Table of calculated mean nearest-neighbour distance, density of states near the Fermi level and formation energy: crystals of space group Pm-3m

The following table gives the mean nearest-neighbour distance, density of states near the Fermi level and formation energy of 16 crystals of space group Pm-3m, as calculated in SIESTA 5.4.2 with LDA.

```
crystal   mean nearest-neighbour distance (Å)  DOS within 0.2 eV of the Fermi level (states/eV per atom)  formation energy (eV/atom)
YSc3N                                   2.452                                                      1.465                      −0.834
Sc3AgN                                  2.348                                                      1.406                      −1.205
Mn4Te3Se                                2.728                                                      0.842                       0.322
Ti3AlC                                  2.228                                                      0.564                      −0.668
Hf3AlC                                  2.373                                                      0.452                      −0.541
Zn4Te3Se                                2.755                                                      0.431                      −0.165
HfTi3N4                                 2.136                                                      0.409                      −2.383
NbO                                     2.084                                                      0.381                      −2.446
HfTa3CN3                                2.198                                                      0.376                      −1.557
TaNb3C4                                 2.213                                                      0.337                      −0.670
Zr3HfN4                                 2.261                                                      0.310                      −2.411
Zr3HfCN3                                2.274                                                      0.274                      −2.086
Sc3AlC                                  2.399                                                      0.272                      −0.660
ZrIn3N4                                 2.324                                                      0.256                      −0.625
Ti4C3N                                  2.123                                                      0.218                      −1.388
Hf3TaC4                                 2.262                                                      0.180                      −1.016
```

In most cases, a higher formation energy goes together with a larger mean nearest-neighbour distance. Compare Ti3AlC and Sc3AgN: the formation energy is higher for Ti3AlC (−0.668 eV/atom as opposed to −1.205 eV/atom), yet the mean nearest-neighbour distance of Ti3AlC is smaller, at 2.228 Å against 2.348 Å. The mean formation energy is −1.666 eV/atom for the 6 crystals that contain hafnium, and −0.834 eV/atom for all the others.